## Crystals of space group Cm, with calculated band gaps

Quantum ESPRESSO was used to calculate the band gaps of 9 crystals of space group Cm with PBE, and the results were entered in the table. Before these calculations, all structures had been relaxed using PBEsol. The mean atomic mass came from the formula alone and needed no calculation.

```
crystal       mean atomic mass (u)  band gap (eV)
Ti3Si3C5                      26.2           0.00
ScAl2GaO6                     26.5           3.74
Sc4AlGaIn2N8                  38.6           1.04
LuAlGa2O6                     43.7           2.97
Co3Ni3As4P2                   59.5           0.00
Ta3Si3C5                      62.5           0.00
Nb3AsP2                       69.3           0.00
Cd5PbTeS5                     88.1           1.26
Ge2Bi2Te5                    133.5           0.23
```

No clear relation between the mean atomic mass and the band gap appeared in this table. Although the mean atomic mass of Ti3Si3C5 (26.2 u) was close to that of ScAl2GaO6 (26.5 u), the band gap differed markedly between them, 0.00 eV against 3.74 eV.